### Formation energy, volume per atom and band gap on the k-point mesh of crystals that contain nickel

Here we give the formation energy, volume per atom and band gap on the k-point mesh of 9 crystals that contain nickel. The values come from PBE+U calculations in VASP 6.6.1. A gap below 0.1 eV counts as zero. The mean atomic mass comes from the formula alone, not from the calculations.

| crystal | structure | formation energy (eV/atom) | volume per atom (Å³) | gap on the k-point mesh (eV) | mean atomic mass (u) |
|---|---|---|---|---|---|
| Ba2NiOsO6 | P-3m1 | -2.23 | 13.8 | 0.0 | 62 |
| SrMn3Ni4O12 | Im-3 | -1.57 | 10.2 | 0.0 | 34 |
| Gd4Ga12Ni | Im-3m | -0.55 | 19.0 | 0.0 | 90 |
| GdNiGe3 | P2/m | -0.57 | 18.6 | 0.0 | 87 |
| Mg3Ni2O6 | R-3c | -1.94 | 10.0 | 1.5 | 26 |
| VNiAgO4 | Pnma | -1.61 | 12.2 | 2.1 | 40 |
| Lu2Ni2O5 | Pbam | -2.59 | 11.1 | 2.7 | 61 |
| K2NiS2O6 | R-3m | -1.86 | 14.0 | 3.7 | 27 |
| HfTlNiF7 | Cmcm | -3.21 | 14.9 | 4.6 | 57 |

The table shows a trend. When the formation energy is higher, the band gap on the k-point mesh is mostly smaller. Compare VNiAgO4 and Ba2NiOsO6: formation energy -1.61 eV/atom and -2.23 eV/atom, band gap on the k-point mesh 2.1 eV and 0.0 eV. Here the crystal with the higher formation energy has the larger band gap on the k-point mesh, against the trend.